**Ionisation energy, electron affinity and band gap of films that contain nitrogen**

For 6 films that contain nitrogen, the ionisation energy, electron affinity and band gap given below were obtained from vdW-DF calculations performed in SIESTA. Geometries were taken from a prior relaxation with PBE.

```
crystal        crystal structure   film  ionisation energy (eV)  electron affinity (eV)  band gap (eV)
AlBN2(11-20)                P3m1  4.3 Å                   5.038                     3.1           1.90
Al5As2N3(100)              I-4m2  3.5 Å                   3.747                     3.4           0.38
Si3N4(0001)               P6_3/m  7.3 Å                   5.809                     4.0           1.84
Al2PN(11-20)                 R3m  5.2 Å                   5.228                     4.3           0.94
GaN(110)             zinc blende  8.0 Å                   5.786                     4.3           1.49
Sn3N4(0001)               P6_3/m  3.5 Å                   6.059                     4.9           1.19
```

The data show a tendency for the electron affinity to be larger in crystals whose ionisation energy is higher. Si3N4(0001) and Al2PN(11-20) depart from this tendency. Si3N4(0001) has the higher ionisation energy (5.809 eV against 5.228 eV), yet its electron affinity (4.0 eV) is smaller than that of Al2PN(11-20) (4.3 eV). Among the entries, the highest ionisation energy belongs to Sn3N4(0001), at 6.059 eV, and the lowest to Al5As2N3(100), at 3.747 eV. A mean ionisation energy of 4.671 eV is found for the 3 crystals that contain aluminium, against 5.885 eV for the rest.